Results for crystals that contain antimony: estimated Vickers hardness, density and elastic constant C33

The following table gives 16 crystals that contain antimony together with their estimated Vickers hardness, density and elastic constant C33, as obtained from PET-OMAD-S calculations run in UPET.

| crystal | estimated Vickers hardness (GPa) | density (g/cm³) | C33 (GPa) |
|---|---|---|---|
| AlIn3Sb4 (I-42m) | 3.31 | 5.39 | 63 |
| AlGaIn2Sb4 (P-42m) | 3.51 | 5.34 | 65 |
| Ga3InSb4 (P-4m2) | 3.55 | 5.62 | 67 |
| Al6GaBSb8 (P-42m) | 4.40 | 4.60 | 80 |
| Al2Ga2SbAs3 (P-4m2) | 5.03 | 4.61 | 90 |
| AlIn3Sb3P (P3m1) | 3.33 | 5.18 | 94 |
| Al2In3Sb3As2 (R3m) | 3.50 | 5.12 | 97 |
| AlGa3Sb4 (R3m) | 4.08 | 5.24 | 97 |
| GaSb (wurtzite) | 3.98 | 5.58 | 100 |
| InBSb2 (P-4m2) | 4.08 | 6.08 | 105 |
| Al2GaSb2As (P3m1) | 4.43 | 4.57 | 109 |
| Al2InSbAs2 (P3m1) | 3.84 | 4.62 | 114 |
| Al3SbAsP (P3m1) | 4.94 | 3.57 | 131 |
| Al5SbAs2P2 (R3m) | 5.11 | 3.39 | 134 |
| Ga2BSbAs2 (P3m1) | 6.59 | 5.55 | 156 |
| GaB2Sb3 (P3m1) | 5.95 | 6.04 | 167 |

Crystals with a higher estimated Vickers hardness tend to have a higher elastic constant C33 as well, although the trend is not strict. One exception is worth pointing out: Al2Ga2SbAs3 has a higher estimated Vickers hardness than Al2InSbAs2 (5.03 GPa against 3.84 GPa), but its elastic constant C33 is lower, 90 GPa compared with 114 GPa. Averaged over the 7 crystals that contain indium, the elastic constant C33 is 86 GPa. For the remaining crystals the average is 118 GPa. It should be kept in mind that these calculations cannot show whether each crystal can be made. Some exist only on paper.